### Crystals that contain hafnium, computed effective electron mass and volume per atom

For 12 crystals that contain hafnium, effective electron mass and volume per atom were calculated with optB88-vdW, using CP2K 2026.2. The results are tabulated below.

| crystal | structure | electron mass (mₑ) | volume per atom (Å³) |
|---|---|---|---|
| HfNF | Pmn2_1 | 1.1 | 13.493 |
| Hf2CN4 | P-3m1 | 1.0 | 12.266 |
| HfO2 | Pbcn | 1.0 | 12.073 |
| ZrHf3O8 | Amm2 | 1.0 | 11.074 |
| HfSnO3 | R-3 | 0.9 | 17.544 |
| HfTiS4 | P-3m1 | 0.8 | 20.840 |
| ZrHf2S6 | P-3m1 | 0.6 | 22.058 |
| HfSeS | P-3m1 | 0.6 | 23.590 |
| Hf3SeS5 | R3 | 0.6 | 22.503 |
| Hf3Se5S | R3 | 0.5 | 25.176 |
| HfSe2 | CdI2 type | 0.5 | 25.737 |
| HfPtS4 | P2/m | 0.4 | 20.782 |

Crystals with a larger volume per atom mostly have a smaller effective electron mass. Compare HfSeS and HfPtS4: volume per atom is 23.590 Å³ and 20.782 Å³, effective electron mass is 0.6 mₑ and 0.4 mₑ. So HfSeS has the larger volume per atom but the larger effective electron mass. Compare HfTiS4 and HfPtS4: volume per atom nearly equal at 20.840 Å³ and 20.782 Å³, effective electron mass well apart at 0.8 mₑ and 0.4 mₑ.